# Crystals of space group P3m1: formation energy and mean nearest-neighbour distance

The values of formation energy and mean nearest-neighbour distance in the table come from PET-OMat-S calculations in UPET 0.3.1 on 16 crystals of space group P3m1.

```
crystal	formation energy (eV/atom)	mean nearest-neighbour distance (Å)
Ca3SiSe	-0.814	2.968
Y2Au2GeSn	-0.832	2.833
CuAuPd2	-0.046	2.693
BaHfS3	-1.557	2.677
ZnCdPbSe3	-0.524	2.650
CoRh3Ru2	0.074	2.625
Ga2InBiAs2	-0.094	2.609
Ge7Pb	0.108	2.537
Mg4Hg2SeS5	-0.986	2.507
Ge4SnC	0.519	2.290
WMoB	-0.171	2.169
LuCuNCl	-1.136	2.138
Sc2AlInN4	-1.139	2.040
NiSnN2	0.396	2.021
NbSi2C3	0.023	1.941
Al4InBN6	-0.918	1.838
```

At 0.519 eV/atom, the formation energy of Ge4SnC exceeds that of every other crystal here, and at -1.557 eV/atom, the formation energy of BaHfS3 falls below all the rest. Sorting by the mean nearest-neighbour distance leaves the formation energy without any clear pattern. A mean nearest-neighbour distance of 2.169 Å for WMoB and 2.138 Å for LuCuNCl puts the two close together, but the formation energy sets them apart: -0.171 eV/atom against -1.136 eV/atom.